### Results for crystals with the zinc-blende structure: minimum direct gap and volume per atom

Listed below are the minimum direct gap and volume per atom of 10 crystals with the zinc-blende structure, each of them calculated at the PBEsol+D3(BJ) level with SIESTA.

| crystal | minimum direct gap (eV) | volume per atom (Å³) |
|---|---|---|
| BN | 8.88 | 5.9 |
| SiC | 4.46 | 10.3 |
| AlN | 4.36 | 10.4 |
| MgS | 3.54 | 22.3 |
| GaN | 1.85 | 11.3 |
| CdS | 1.26 | 24.2 |
| PbSe | 1.12 | 39.1 |
| CuCl | 1.06 | 18.3 |
| CdTe | 0.85 | 33.2 |
| CdSe | 0.69 | 27.0 |

Within this set, PbSe has the largest volume per atom, at 39.1 Å³, whereas BN has the smallest volume per atom, at 5.9 Å³. Broadly speaking, the volume per atom falls as the minimum direct gap rises in this set, so that crystals with a larger minimum direct gap mostly show a smaller volume per atom. CdS runs against this tendency: its minimum direct gap of 1.26 eV is larger than that of CuCl (1.06 eV), yet its volume per atom, 24.2 Å³, is larger than the 18.3 Å³ found for CuCl. A steady rise in the volume per atom is found along CdS 24.2 Å³, CdSe 27.0 Å³, CdTe 33.2 Å³, where one element is exchanged for the next one down its group.